**Computed mean nearest-neighbour distance, elastic constant C12, elastic constant C33 and elastic constant C44 for crystals of space group R3m**

All values in the table were calculated with LDA in the unnamed code and give the mean nearest-neighbour distance, elastic constant C12, elastic constant C33 and elastic constant C44 of 9 crystals of space group R3m.

| crystal | mean nearest-neighbour distance (Å) | C12 (GPa) | C33 (GPa) | C44 (GPa) |
|---|---|---|---|---|
| SnTe | 3.11 | 20 | 74 | 54.07 |
| GeTe | 2.81 | 19 | 62 | 44.81 |
| Zn2Cd2Te3Se | 2.60 | 37 | 90 | 17.26 |
| AlGa4In3P8 | 2.37 | 51 | 162 | 38.99 |
| Ga2AsP | 2.36 | 49 | 168 | 44.81 |
| MgSnN2 | 2.03 | 94 | 242 | 45.88 |
| MgGeN2 | 1.86 | 100 | 319 | 55.30 |
| MgSiN2 | 1.77 | 111 | 370 | 59.11 |
| BN | 1.44 | 221 | 29 | 6.33 |

The crystals with a larger mean nearest-neighbour distance mostly have a lower elastic constant C12. Against this tendency, SnTe has a larger mean nearest-neighbour distance than GeTe (3.11 Å and 2.81 Å) and still a higher elastic constant C12 (20 GPa and 19 GPa). Going down the group in MgSiN2 111 GPa, MgGeN2 100 GPa, MgSnN2 94 GPa, with only one element replaced, the elastic constant C12 decreases throughout.